**Calculated densities of states near the Fermi level for crystals of space group P-3m1**

For 16 crystals of space group P-3m1, the densities of states near the Fermi level were calculated with PBEsol using VASP. The results are collected in the following table. The crystal structures had been relaxed with PBE beforehand. The mean atomic mass in the table is not a calculated result but follows directly from the chemical formula.

<table>
<tr><th>crystal</th><th>mean atomic mass (u)</th><th>DOS within 0.2 eV of the Fermi level (states/eV per atom)</th></tr>
<tr><td>AlCo2Si2</td><td>40</td><td>0.305</td></tr>
<tr><td>TiCrS2</td><td>41</td><td>0.788</td></tr>
<tr><td>LiGa2AgSi2</td><td>52</td><td>0.235</td></tr>
<tr><td>Al3Pd2</td><td>59</td><td>0.239</td></tr>
<tr><td>TiTaN2</td><td>64</td><td>0.560</td></tr>
<tr><td>TiCrSe2</td><td>64</td><td>0.638</td></tr>
<tr><td>VWN2</td><td>66</td><td>0.498</td></tr>
<tr><td>CoNiAs2</td><td>67</td><td>0.696</td></tr>
<tr><td>Mo2C</td><td>68</td><td>0.489</td></tr>
<tr><td>WMoN2</td><td>77</td><td>0.448</td></tr>
<tr><td>Hf2MoN3</td><td>82</td><td>0.457</td></tr>
<tr><td>MnCo2RuSn2</td><td>85</td><td>0.465</td></tr>
<tr><td>Al3Pt2</td><td>94</td><td>0.176</td></tr>
<tr><td>Hf2InS3</td><td>95</td><td>0.452</td></tr>
<tr><td>NiCu3Pt2</td><td>107</td><td>0.654</td></tr>
<tr><td>CuPd3Sn4</td><td>107</td><td>0.396</td></tr>
</table>

The density of states near the Fermi level ranges from 0.176 states/eV per atom for Al3Pt2 to 0.788 states/eV per atom for TiCrS2. The density of states near the Fermi level and the mean atomic mass do not appear to be related in any systematic way for these crystals. Averaged over the 3 crystals that contain aluminium, the density of states near the Fermi level is 0.240 states/eV per atom. The average for the other crystals is 0.521 states/eV per atom.